We begin with a table of 7 crystals that contain tungsten and their elastic constant C11, mean nearest-neighbour distance and elastic constant C33. The values come from calculations with LDA, carried out in Quantum ESPRESSO.

| crystal | C11 (GPa) | mean nearest-neighbour distance (Å) | C33 (GPa) |
|---|---|---|---|
| Ti2PtW (P4/mmm) | 341.32 | 2.681 | 328.3 |
| Ta2PtW (P4/mmm) | 396.11 | 2.759 | 349.6 |
| PtWMo2 (P4/mmm) | 418.48 | 2.754 | 409.9 |
| WP (WC type) | 408.74 | 2.434 | 568.1 |
| WO3 (P6/mmm) | 404.12 | 1.894 | 632.9 |
| WN (WC type) | 718.23 | 2.171 | 790.1 |
| CrWMo2N4 (P-3m1) | 682.42 | 2.099 | 843.4 |

Of all the crystals listed, WN has the highest elastic constant C11, at 718.23 GPa. The lowest elastic constant C11 belongs to Ti2PtW, at 341.32 GPa. If we compare the elastic constant C11 with the elastic constant C33, we see a general tendency for a higher elastic constant C11 to come with a higher elastic constant C33. The tendency is not without exceptions. Compare PtWMo2 with WO3: the elastic constant C11 of PtWMo2, 418.48 GPa, is higher than the 404.12 GPa of WO3, and yet the elastic constant C33 of PtWMo2, 409.9 GPa, is lower than that of WO3, 632.9 GPa.